# Results for crystals of two elements: net spin moments per atom

I ran SCAN calculations in VASP 6.6.1 for 13 crystals of two elements, and the table gives the resulting net spin moments per atom. All structures had been relaxed with PBEsol first, and the calculations here were done on those. The mean atomic mass did not need a calculation and simply followed from the chemical formula.

```
crystal             mean atomic mass (u)  net moment per atom (μB)
VO2 (fluorite)                     27.65                     0.333
MnO2 (rutile)                      28.98                     0.000
NiO (R-3m)                         37.35                     0.000
CoO (R-3m)                         37.47                     0.000
Fe2N (Pbcn)                        41.90                     1.271
MoO2 (fluorite)                    42.65                     0.667
Co3N (P6_322)                      47.70                     0.888
Co2Si (Pnma)                       48.65                     0.485
Co4Rh (R-3m)                       67.73                     1.612
Cr2Se3 (R-3)                       68.18                     0.000
MnTe (NiAs type)                   91.27                     0.000
CrSb2 (Pnnm)                       98.51                     1.003
MnPt3 (Cu3Au type)                160.04                     0.000
```

In this table the net spin moment per atom and the mean atomic mass showed no clear relation. I split the table into the 3 crystals that contain manganese and the remainder. The mean net spin moment per atom was 0.000 μB for the first group and 0.626 μB for the second.